### Calculated lattice parameters a of crystals of the CdI2 type

Calculations with optB88-vdW in SIESTA gave the lattice parameters a of the 8 crystals of the CdI2 type in this table. The formula alone fixes the mean atomic mass, so it is not a result of the calculations.

```
crystal,mean atomic mass (u),a (Å)
PdTe2,120.5,4.12
CdCl2,61.1,3.89
PdSe2,88.1,3.80
SnS2,60.9,3.76
ZrS2,51.8,3.67
PtS2,86.4,3.60
CoCl2,43.3,3.52
Ta2C,124.6,3.13
```

At 4.12 Å, the lattice parameter a of PdTe2 is the largest. At 3.13 Å, that of Ta2C is the smallest. No clear link between lattice parameter a and mean atomic mass appears in these data.